Listed below are the density of states near the Fermi level and substitution energy of 10 sulfur-doped crystals. All values were obtained from r2SCAN calculations in VASP.

```
crystal  crystal structure                     defect  DOS within 0.4 eV of the Fermi level (states/eV per atom)  substitution energy (eV)
Sc3InO               Pm-3m  S-doped, cell of 35 atoms                                                       0.70                      3.12
IrO2              P4_2/mnm  S-doped, cell of 24 atoms                                                       0.46                      2.14
CaCuP             P6_3/mmc  S-doped, cell of 24 atoms                                                       0.29                      0.03
KB6                  Pm-3m  S-doped, cell of 28 atoms                                                       0.11                     −1.26
RuO3                P6_322  S-doped, cell of 24 atoms                                                       0.48                      0.66
TiC              rock salt  S-doped, cell of 54 atoms                                                       0.17                     −0.40
PdTe             NiAs type  S-doped, cell of 32 atoms                                                       0.52                      0.58
Pt3Te4                R-3m  S-doped, cell of 28 atoms                                                       0.32                      0.33
TaWMoP3               P3m1  S-doped, cell of 24 atoms                                                       0.42                      0.51
Nb2CN                 Imm2  S-doped, cell of 32 atoms                                                       0.46                      1.04
```

Among the listed crystals, the substitution energy is highest for S-doped Sc3InO (3.12 eV) and lowest for S-doped KB6 (−1.26 eV). Crystals with a higher substitution energy tend to have a higher density of states near the Fermi level, although not without exception. One deviation concerns S-doped IrO2 and S-doped PdTe: with 2.14 eV against 0.58 eV, S-doped IrO2 has the higher substitution energy, yet its density of states near the Fermi level, 0.46 states/eV per atom, is lower than the 0.52 states/eV per atom of S-doped PdTe. For the 3 crystals that contain oxygen, the mean substitution energy is 1.97 eV. For the remaining crystals it is 0.12 eV. All defects are neutral, and their energies refer to atoms exchanged with the pure elements.